Comparing density, formation energy and mean nearest-neighbour distance among crystals that contain titanium

The table summarizes MACE-MPA-0 results from MACE for the density, formation energy and mean nearest-neighbour distance of 8 crystals that contain titanium.

```
crystal	structure	density (g/cm³)	formation energy (eV/atom)	mean nearest-neighbour distance (Å)
Hf3TiO8	I-42m	8.904	-3.56	1.9840
Y3TiO6	Cm	4.782	-3.47	2.1122
ZrTi2NbO8	I-4m2	4.576	-3.01	1.8618
Ti2GaCuO6	R3	5.112	-2.41	1.9224
Ti3Ni3Si2Ge	P-62m	6.119	-0.74	2.4308
Ti2WC3	I4/mmm	8.555	-0.64	2.1619
ZrTi2TaSi8	Pmm2	5.476	-0.53	2.5213
HfTi2VSi4	Pmm2	5.980	-0.44	2.5651
```

The highest formation energy in the table belongs to HfTi2VSi4 (-0.44 eV/atom), and the lowest to Hf3TiO8 (-3.56 eV/atom). Looking down the table, the crystals with a larger mean nearest-neighbour distance mostly show a higher formation energy as well. Not every crystal follows this pattern. Compare Hf3TiO8 and ZrTi2NbO8, whose mean nearest-neighbour distance values are 1.9840 Å and 1.8618 Å, respectively. Although the mean nearest-neighbour distance of Hf3TiO8 is larger, its formation energy (-3.56 eV/atom) is lower than that of ZrTi2NbO8 (-3.01 eV/atom). Y3TiO6 and Ti2GaCuO6 also go against the tendency. With 2.1122 Å, Y3TiO6 has the larger mean nearest-neighbour distance of the two (Ti2GaCuO6: 1.9224 Å), but its formation energy of -3.47 eV/atom is lower than the -2.41 eV/atom found for Ti2GaCuO6. The mean formation energy is -3.11 eV/atom among the 4 crystals that contain oxygen and -0.59 eV/atom among the rest.